## Films that contain potassium: band gap and ionisation energy

The table below lists the band gap and ionisation energy of 17 films that contain potassium, as calculated with PBEsol in VASP 6.6.1.

| crystal | crystal structure | film | band gap (eV) | ionisation energy (eV) |
|---|---|---|---|---|
| KNa3O2(111) | – | 13 Å, K at the surface | 0.549 | 1.64 |
| K3Sb(0001) | P6_3/mmc | 16.0 Å | 0.499 | 2.38 |
| KHgSe(001) | – | 7 Å, K at the surface | 0.919 | 3.34 |
| KTlO(010) | C2/m | 7.2 Å | 1.431 | 3.67 |
| KHgSb(11-20) | P6_3/mmc | 7.2 Å | 0.257 | 3.88 |
| KScO2(11-20) | R-3m | 6.4 Å | 2.872 | 4.01 |
| KNa2H3S3(100) | – | 11 Å, K at the surface | 2.957 | 4.06 |
| KAg2SbTe4(100) | I-42m | 7.3 Å | 0.383 | 4.19 |
| K2BiSbTe4(010) | C2/m | 4.5 Å | 1.480 | 4.26 |
| Cs2RbKS6(010) | Cm | 11.4 Å | 1.453 | 4.49 |
| KF(110) | – | 11 Å, K at the surface | 4.791 | 5.61 |
| CsRb2K3Br6(11-20) | – | 7 Å, Rb at the surface | 3.891 | 5.62 |
| K3SbS4(001) | I-43m | 15.3 Å | 2.128 | 5.81 |
| KLaC2O6(010) | C2/m | 5.0 Å | 3.893 | 6.42 |
| KBrO3(11-20) | R3m | 11.8 Å | 3.999 | 6.54 |
| KNa2F3(001) | – | 8 Å, Na at the surface | 4.733 | 6.60 |
| K2SiF6(110) | Fm-3m | 8.6 Å | 6.867 | 8.32 |

The highest ionisation energy is found for K2SiF6(110) and the lowest for KNa3O2(111). On the whole, the crystals with the larger band gap are also those with the higher ionisation energy.

Not every pair follows this pattern. For KTlO(010) the band gap is 1.431 eV and for KAg2SbTe4(100) it is 0.383 eV, so KTlO(010) has the larger band gap, yet the ionisation energy of KTlO(010), 3.67 eV, is lower than the 4.19 eV of KAg2SbTe4(100). Averaged over the 3 crystals that contain fluorine, the ionisation energy is 6.84 eV. For the remaining crystals the mean is 4.31 eV.